## Results for crystals that contain niobium: Fermi velocity, volume per atom and density

The table lists the Fermi velocity, volume per atom and density of 11 crystals that contain niobium, calculated with WC in Quantum ESPRESSO 7.5. The mean atomic mass follows directly from each formula and is not a calculated quantity.

| crystal | structure | mean Fermi velocity (×10⁵ m/s) | volume per atom (Å³) | density (g/cm³) | mean atomic mass (u) |
|---|---|---|---|---|---|
| TiNbSi2 | Cmmm | 4.33 | 14.986 | 5.46 | 49.2 |
| ZrNbN2 | P3m1 | 2.62 | 13.962 | 6.31 | 53.0 |
| NbB2 | P6/mmm | 8.27 | 9.121 | 6.95 | 38.2 |
| ZrNbCN | P4/mmm | 7.86 | 11.559 | 7.55 | 52.5 |
| NbGe3 | I4/mmm | 4.86 | 16.913 | 7.63 | 77.7 |
| NbCrN2 | Pmm2 | 2.70 | 9.352 | 7.68 | 43.2 |
| ZrNbN2 | P4/mmm | 8.84 | 11.198 | 7.86 | 53.0 |
| NbTe | NiAs type | 3.96 | 23.002 | 7.96 | 110.3 |
| NbAg | P4/mmm | 5.11 | 16.938 | 9.84 | 100.4 |
| NbWSiC | P3m1 | 2.93 | 13.105 | 10.04 | 79.2 |
| TaNb | Cmmm | 5.46 | 17.717 | 12.83 | 136.9 |

No crystal in the table exceeds the density of TaNb, which is 12.83 g/cm³. None falls below that of TiNbSi2, which is 5.46 g/cm³. Where the density is higher, the mean atomic mass is mostly higher too. NbCrN2 and ZrNbN2 (P3m1) depart from this. NbCrN2 has the higher density (7.68 g/cm³ against 6.31 g/cm³), yet its mean atomic mass is lower (43.2 u against 53.0 u). Density is the mean atomic mass over the volume per atom. The atoms of ZrNbN2 (P3m1) are heavier, but its volume per atom, 13.962 Å³, exceeds that of NbCrN2, 9.352 Å³, by enough to make ZrNbN2 (P3m1) the less dense crystal. With almost equal densities, 7.86 g/cm³ for ZrNbN2 (P4/mmm) and 7.96 g/cm³ for NbTe, the two crystals still differ markedly in mean atomic mass: 53.0 u against 110.3 u.